# Table of maximum atomic spin moment, density of states near the Fermi level and degree of spin polarisation near the Fermi level for crystals of space group Pmmm

The table contains 9 crystals of space group Pmmm. For each crystal it shows the maximum atomic spin moment, density of states near the Fermi level and degree of spin polarisation near the Fermi level, calculated with SCAN in VASP. All structures had first been relaxed with PBE. The properties were then calculated with another method.

```
crystal    max. spin moment of an atom (μB)  DOS within 0.2 eV of the Fermi level (states/eV per atom)  degree of spin polarisation (%)
MnFeCo5Pt                               3.6                                                        0.6                             45.0
FeCoNiPt                                3.2                                                        0.4                             29.3
MnFe2Co                                 2.8                                                        0.9                             13.8
CoCuPt2                                 2.2                                                        0.6                             38.9
CoNi2Cu3                                2.0                                                        0.7                             55.4
CaNiSO                                  1.0                                                        0.2                             22.8
Ni3Pt                                   0.9                                                        1.2                             71.9
Ni5Pt                                   0.9                                                        1.2                             71.2
Ni3Pd                                   0.9                                                        1.2                             76.8
```

The 3 crystals that contain iron have a mean maximum atomic spin moment of 3.2 μB. The mean for the other crystals is 1.3 μB. In general, the maximum atomic spin moment is smaller where the degree of spin polarisation near the Fermi level is higher, although there are exceptions. The tendency does not hold for MnFeCo5Pt and CaNiSO. For MnFeCo5Pt, the degree of spin polarisation near the Fermi level is 45.0 % and the maximum atomic spin moment is 3.6 μB. For CaNiSO, they are 22.8 % and 1.0 μB. So MnFeCo5Pt has the higher degree of spin polarisation near the Fermi level but the larger maximum atomic spin moment.

These calculations say nothing about whether every crystal listed can actually be made. Some are known only from calculations.